Crystals of space group I-4 and their calculated Poisson's ratio, elastic constant C44 and elastic constant C13

We collect here the Poisson's ratio, elastic constant C44 and elastic constant C13 of 14 crystals of space group I-4. Each value was computed with MACE-MPA-0+D3(BJ) using MACE.

| crystal | Poisson's ratio | C44 (GPa) | C13 (GPa) |
|---|---|---|---|
| Mg2SiGeN4 | 0.268 | 163.92 | 142.56 |
| Cd2SiGeN4 | 0.322 | 99.00 | 135.60 |
| Zr2HfSiO8 | 0.429 | 4.93 | 129.11 |
| Ca2SiGeN4 | 0.296 | 92.30 | 99.93 |
| Sr2SiGeN4 | 0.272 | 84.50 | 96.46 |
| Ba2SiGeN4 | 0.316 | 50.98 | 90.77 |
| CsLaAu4O8 | 0.350 | 36.58 | 80.45 |
| Be2SiGeAs4 | 0.287 | 57.41 | 69.03 |
| Hg2GeSnP4 | 0.368 | 27.15 | 65.69 |
| Cu2HgSiSe4 | 0.371 | 24.77 | 57.75 |
| CdCu2GeTe4 | 0.369 | 20.12 | 43.12 |
| GaInCdSe4 | 0.290 | 25.80 | 30.28 |
| SnCO4 | 0.341 | 11.88 | 30.24 |
| SiGeO4 | 0.159 | 21.75 | 22.21 |

The elastic constant C13 ranges from 22.21 GPa for SiGeO4 to 142.56 GPa for Mg2SiGeN4. In most cases, a higher elastic constant C44 goes with a higher elastic constant C13. Hg2GeSnP4 runs against this tendency when compared with Zr2HfSiO8. Its elastic constant C44 is higher, with 27.15 GPa as opposed to 4.93 GPa. Its elastic constant C13, however, is lower, with 65.69 GPa as opposed to 129.11 GPa. Crystals that contain nitrogen number 5 in this table. Their mean elastic constant C13 is 113.06 GPa, compared with 58.65 GPa for the others.